# Crystals of space group Fm-3m compared by band gap and effective electron mass

Calculations with vdW-DF-C09 in SIESTA 5.4.2 give the band gap and effective electron mass shown here. The set holds 7 crystals of space group Fm-3m. Before these calculations, the crystal structures had been relaxed with another method, PBEsol. Unlike the other values, the mean atomic mass is not computed. It is read off the formula.

\begin{tabular}{lrrr}
\hline
crystal & mean atomic mass (u) & band gap (eV) & electron mass (mₑ) \\
\hline
Na2ScInF6 & 32 & 2.578 & 0.80 \\
ZrSnPb2O6 & 72 & 2.466 & 0.27 \\
La2TiZnO6 & 49 & 2.454 & 0.60 \\
TaAlGe2O6 & 45 & 1.972 & 0.27 \\
YTaGe2O6 & 51 & 1.258 & 0.28 \\
LuTaGe2O6 & 60 & 1.147 & 0.27 \\
ScInAg2F6 & 49 & 0.388 & 0.23 \\
\hline
\end{tabular}

The largest effective electron mass belongs to Na2ScInF6 (0.80 mₑ). The smallest effective electron mass belongs to ScInAg2F6 (0.23 mₑ). As a rule, a larger effective electron mass goes with a larger band gap. Some crystals may not follow it.

Not every crystal fits. YTaGe2O6 has a larger effective electron mass than ZrSnPb2O6 (0.28 mₑ against 0.27 mₑ), but a smaller band gap (1.258 eV against 2.466 eV). Split the table in two. The 3 crystals that contain germanium average 0.27 mₑ in effective electron mass, the others 0.48 mₑ.